# Calculated Fermi velocity, formation energy and volume per atom of crystals of space group I4/mmm

Listed are 15 crystals of space group I4/mmm together with their Fermi velocity, formation energy and volume per atom. The numbers come from calculations with PBEsol, run in VASP 6.6.1.

```
crystal	mean Fermi velocity (×10⁵ m/s)	formation energy (eV/atom)	volume per atom (Å³)
AuPd3	2.516	-0.046	15.1
BaN2	5.454	-0.680	17.7
In3Cu	12.680	0.175	21.0
ZrTi2	2.246	0.077	18.5
HgO	3.213	-0.236	14.2
RbCl3	2.352	-0.646	26.3
Cu2PtRh	2.544	0.031	12.9
Ta2AgRu	4.960	0.077	16.0
Cu3Pt	7.241	-0.117	12.4
Pt2Si	10.550	-0.751	15.3
NbAu2	3.441	-0.085	17.0
Cu3Pb	8.874	0.248	14.8
CsN2	3.823	-0.247	24.8
CuGe2	9.642	0.254	15.9
AuSn2	9.741	-0.097	22.9
```

The highest formation energy in the table belongs to CuGe2, at 0.254 eV/atom. At the other end, Pt2Si has the lowest formation energy, at -0.751 eV/atom. In this table the formation energy and the volume per atom show no clear relation to each other. Averaged over the 5 crystals that contain copper, the formation energy is 0.118 eV/atom, compared with -0.263 eV/atom for the rest.